**Films that contain aluminium: work function and mean nearest-neighbour distance**

This table gives calculated work function and mean nearest-neighbour distance of 12 films that contain aluminium. The calculations were done with PBEsol in VASP.

```
crystal,crystal structure,film,work function (eV),mean nearest-neighbour distance (Å)
YAl(110),CsCl type,10.1 Å,3.33,3.06
Zr2ZnAl2Ni(010),C2/m,3.8 Å,4.13,2.58
MnAlNi2(110),Heusler,6.1 Å,4.81,2.43
Ti2AlMo(110),Heusler,4.4 Å,4.27,2.57
TiAlRu2(110),Heusler,8.5 Å,4.70,2.53
Al6CoNiRu(11-20),P3m1,8.1 Å,4.54,2.40
Al4Co(001),I4/m,3.8 Å,4.04,2.50
Ti3Al2Ga(100),C2/m,12.6 Å,4.02,2.75
Al5Cu(100),Cmmm,7.9 Å,4.44,2.67
BaSrAl8(100),–,"9 Å, Ba at the surface",3.50,2.79
LaMgAl4Ge4(11-20),–,"8 Å, Mg at the surface",4.08,2.61
Al2Cu(101),I4/mcm,3.8 Å,4.54,2.47
```

In general, the work function decreases as the mean nearest-neighbour distance increases, though not in every case. Compare Al5Cu(100) and Al4Co(001). With 2.67 Å, the mean nearest-neighbour distance of Al5Cu(100) is larger than the 2.50 Å of Al4Co(001), yet its work function, 4.44 eV, is larger than 4.04 eV. At 3.06 Å, the mean nearest-neighbour distance of YAl(110) is the largest in the table. At 2.40 Å, that of Al6CoNiRu(11-20) is the smallest.